# Net spin moment per atom, density and density of states near the Fermi level of crystals of space group P4/nmm

For 17 crystals of space group P4/nmm, net spin moment per atom, density and density of states near the Fermi level were computed using PBE in VASP, and the results are collected below.

\begin{tabular}{lrrr}
\hline
crystal & net moment per atom (μB) & density (g/cm³) & DOS within 0.2 eV of the Fermi level (states/eV per atom) \\
\hline
SmAuSi & 1.935 & 9.31 & 2.74 \\
NdFeSi & 1.112 & 6.68 & 1.69 \\
YTiSi & 0.043 & 4.43 & 0.94 \\
FeS & 0.674 & 4.72 & 0.93 \\
BaFeSbF & 0.000 & 6.00 & 0.80 \\
YMnSi & 0.631 & 5.18 & 0.74 \\
LaVBN & 0.124 & 6.25 & 0.70 \\
CaMnBi2 & 0.951 & 7.74 & 0.68 \\
InFeAsS & 0.779 & 5.79 & 0.68 \\
NaFeAs & 0.000 & 4.68 & 0.65 \\
FeSbAsS & 0.470 & 5.84 & 0.63 \\
MgMnGe & 0.689 & 5.14 & 0.57 \\
FeBiAsS & 0.487 & 7.20 & 0.56 \\
MnAlSn & 0.722 & 6.30 & 0.48 \\
GdCuSb2 & 1.720 & 8.25 & 0.37 \\
LaCrAsO & 0.590 & 6.28 & 0.34 \\
GdCuAs2 & 1.732 & 7.98 & 0.26 \\
\hline
\end{tabular}

Sorting by net spin moment per atom puts the crystals roughly, but not strictly, in order of rising density. InFeAsS and FeBiAsS go against this: InFeAsS has the larger net spin moment per atom (0.779 μB against 0.487 μB), yet its density is lower, 5.79 g/cm³ against 7.20 g/cm³. A further exception: FeS has the larger net spin moment per atom (0.674 μB against 0.000 μB for BaFeSbF), but its density (4.72 g/cm³) is lower than the 6.00 g/cm³ of BaFeSbF. Some of these crystals exist only on paper. Calculations like these cannot say which ones can be made.